# Computed band gaps for crystals that contain nitrogen

Calculations with PW91, carried out in GPAW 26.7.0, provide the band gaps of the 10 crystals that contain nitrogen listed in the table below. The calculations were performed on crystal structures that had first been relaxed with PBEsol. The mean atomic mass requires no calculation. It is obtained from the formula of each crystal. The band gaps reported here were obtained with PW91, which usually underestimates them relative to measurement.

| crystal | structure | band gap (eV) | mean atomic mass (u) |
|---|---|---|---|
| Si2N2O | Cmc2_1 | 5.108 | 20.0 |
| ScAlN2 | R-3m | 0.782 | 25.0 |
| Si3Ge3N8 | Cc | 3.416 | 29.6 |
| Ti2AlN | P6_3/mmc | 0.000 | 34.2 |
| Ge3N4 | Fd-3m | 2.232 | 39.1 |
| Sc2InN3 | I4/mmm | 0.538 | 41.1 |
| InAlN2 | P3m1 | 0.707 | 42.5 |
| Cr2RuMoN4 | Pmm2 | 0.000 | 44.6 |
| HfTi2NbN4 | P4mm | 0.000 | 52.9 |
| LaY3N4 | Cmmm | 0.163 | 57.7 |

The band gap and the mean atomic mass tend to move in opposite directions: crystals with a larger band gap mostly show a lower mean atomic mass. The tendency does not hold for InAlN2 and Ti2AlN. The band gap is 0.707 eV for InAlN2 and 0.000 eV for Ti2AlN, but the mean atomic mass of InAlN2, 42.5 u, is higher than the 34.2 u of Ti2AlN. The same irregularity appears for LaY3N4 relative to Cr2RuMoN4. Here LaY3N4 has the larger band gap of the two, with 0.163 eV against 0.000 eV, and yet its mean atomic mass is higher, amounting to 57.7 u as against 44.6 u for Cr2RuMoN4.